This page gives calculated electron mean free path at 300 K and volume per atom for 8 crystals of space group P-3m1. The calculations were done in the unnamed plane-wave code at the r2SCAN level.

| crystal | electron mean free path at 300 K (nm) | volume per atom (Å³) |
|---|---|---|
| TiNb2C3 | 4 | 10.90 |
| HfNb2C3 | 5 | 11.63 |
| ZrNb2C3 | 4 | 11.80 |
| TiAlWC | 9 | 13.42 |
| Zr2PC | 2 | 15.74 |
| NiAuSn2 | 12 | 19.54 |
| Y3Mg2Zn | 3 | 25.88 |
| Y3Mg2Al | 5 | 26.00 |

Sorting by volume per atom does not bring the electron mean free path at 300 K into any recognisable order.